Here are 14 crystals of three elements with their formation energies, calculated with PBE using GPAW 26.7.0. Only the mean atomic mass is not a result of the calculations, since it follows from the formula.

<table>
<tr><th>crystal</th><th>mean atomic mass (u)</th><th>formation energy (eV/atom)</th></tr>
<tr><td>Pb2BrN (R-3m)</td><td>127.1</td><td>0.0281</td></tr>
<tr><td>InAg9Sn2 (P-6m2)</td><td>110.3</td><td>0.0621</td></tr>
<tr><td>SiGe5Sb8 (Pm)</td><td>97.5</td><td>0.2397</td></tr>
<tr><td>GaIn5As6 (Cm)</td><td>91.1</td><td>−0.2612</td></tr>
<tr><td>Co3NiSn4 (R3)</td><td>88.8</td><td>0.0381</td></tr>
<tr><td>MgCd3Se4 (P-43m)</td><td>84.7</td><td>−0.7845</td></tr>
<tr><td>Ag3BSe3 (R-3c)</td><td>81.6</td><td>−0.0487</td></tr>
<tr><td>CsRb2Ga9 (I-4m2)</td><td>77.6</td><td>−0.1564</td></tr>
<tr><td>Y10Si3Ge3 (P-62m)</td><td>74.5</td><td>−0.7903</td></tr>
<tr><td>NaGaSe2 (I4/mcm)</td><td>62.7</td><td>−0.8439</td></tr>
<tr><td>YAlNi (P-62m)</td><td>58.2</td><td>−0.6136</td></tr>
<tr><td>ZrRuN2 (R-3m)</td><td>55.1</td><td>−0.7118</td></tr>
<tr><td>Cr2AlB2 (Cmmm)</td><td>30.5</td><td>−0.4597</td></tr>
<tr><td>MgCoO2 (Pmmm)</td><td>28.8</td><td>−1.6233</td></tr>
</table>

On the whole, the formation energy rises with the mean atomic mass in this table. Compare Y10Si3Ge3 with Cr2AlB2. The mean atomic mass of Y10Si3Ge3 is higher (74.5 u against 30.5 u), and still its formation energy of −0.7903 eV/atom is lower than that of Cr2AlB2, which is −0.4597 eV/atom. Of all the crystals here, SiGe5Sb8 has the highest formation energy (0.2397 eV/atom) and MgCoO2 the lowest (−1.6233 eV/atom).